**Calculated band gap and effective hole mass of crystals of three elements**

GPAW 26.7.0 calculations at the LDA+SOC level were carried out for 8 crystals of three elements, and the resulting band gap and effective hole mass are tabulated below. Prior to these calculations, all structures were relaxed using PBE+D3(BJ). Mean atomic masses are obtained from the formulas alone and were not calculated.

| crystal | structure | band gap (eV) | mean atomic mass (u) | hole mass (mₑ) |
|---|---|---|---|---|
| LaInTe3 | P3m1 | 0.3 | 127.3 | 0.46 |
| Al2TeSe | R3m | 0.6 | 65.1 | 0.29 |
| LaScTe3 | P3m1 | 0.7 | 113.3 | 0.75 |
| WMoS4 | P-6m2 | 0.7 | 68.0 | 0.67 |
| HfSnS4 | P-3m1 | 0.7 | 70.9 | 0.71 |
| GaInS2 | P-6m2 | 0.8 | 62.2 | 0.28 |
| ZnSnS2 | Cm | 0.9 | 62.1 | 0.32 |
| MgSnS2 | I4mm | 1.1 | 51.8 | 0.32 |

Crystals with a larger band gap tend to have a lower mean atomic mass. Against this trend, the mean atomic mass of LaScTe3 (113.3 u) is higher than that of Al2TeSe (65.1 u), even though the band gap of LaScTe3 (0.7 eV) is larger than that of Al2TeSe (0.6 eV). A mean band gap of 0.8 eV is found for the 5 crystals that contain sulfur, compared with 0.5 eV for the remainder.